The table below gives the volume per atom, elastic constant C13 and elastic constant C33 of 13 crystals of space group R3m. All values come from Stillinger-Weber calculations carried out in LAMMPS 22 Jul 2025.

```
crystal,volume per atom (Å³),C13 (GPa),C33 (GPa)
Zn8Hg2Te4SeS5,24.321,62.9,112
Zn2CdHgS4,22.230,55.6,130
Zn2Cd3Te3S2,27.544,39.5,99
Cd2Hg3Se2S3,26.164,37.9,103
Zn3Cd2Te2Se3,26.801,37.9,97
Zn2CdHgSe4,25.177,36.6,91
Zn2Hg3Te4Se,30.153,34.9,78
HgZnTe2,30.882,32.9,69
Cd4Hg4Te3Se4S,29.716,32.2,83
Zn2CdHgTe4,30.955,31.8,73
CdHg4Te5,33.755,29.9,67
ZnCd3Te3Se,30.878,29.9,80
Cd6Hg2Te6SeS,31.888,29.8,79
```

The table shows a general tendency for the volume per atom to drop as the elastic constant C33 grows. One exception concerns Zn2Cd3Te3S2 and Zn2CdHgSe4: Zn2Cd3Te3S2 has the higher elastic constant C33, 99 GPa compared with 91 GPa, but its volume per atom, 27.544 Å³, is larger than the 25.177 Å³ of Zn2CdHgSe4. For the 10 crystals that contain tellurium, the elastic constant C33 averages 84 GPa. The remaining crystals average 108 GPa.